The calculations cover 10 crystals of four elements. They were run with MACE-MPA-0 in MACE. The table collects the resulting formation energy, volume per atom, bulk modulus and Young's modulus.

| crystal | formation energy (eV/atom) | volume per atom (Å³) | bulk modulus (GPa) | Young's modulus (GPa) |
|---|---|---|---|---|
| Ba2CeSnO6 (P4/mmm) | -2.819 | 16.236 | 114 | 155 |
| Y2SiGeO7 (Cm) | -3.077 | 13.976 | 127 | 133 |
| Sn4SeSO6 (R3m) | -1.275 | 17.399 | 70 | 91 |
| Mg3Zn2HgO6 (C2) | -1.946 | 13.099 | 103 | 96 |
| KZn4BiO3 (P-6m2) | -1.002 | 19.312 | 44 | 52 |
| YScAl2O6 (P2_1/c) | -3.233 | 11.533 | 112 | 121 |
| GaInCu2O4 (P-6m2) | -1.329 | 12.950 | 129 | 119 |
| Ba3Al3Si2Ge (R32) | -0.422 | 27.715 | 42 | 75 |
| FeCo2WP2 (Pmc2_1) | -0.493 | 11.338 | 215 | 257 |
| Zn4TeSe2S (Pm) | -0.652 | 24.199 | 53 | 60 |

The range of the bulk modulus runs from 42 GPa for Ba3Al3Si2Ge to 215 GPa for FeCo2WP2. The bulk modulus and the Young's modulus tend to go together. A higher bulk modulus mostly comes with a higher Young's modulus. One exception is GaInCu2O4 against Ba2CeSnO6. GaInCu2O4 has the higher bulk modulus (129 GPa against 114 GPa). Yet its Young's modulus is lower: 119 GPa against 155 GPa. Consider the 3 crystals that contain zinc. Their bulk modulus averages 67 GPa. For all other crystals, the average is 116 GPa.

Keep one limit in mind. Such calculations cannot show that every crystal here can be made. Some have only been described on paper.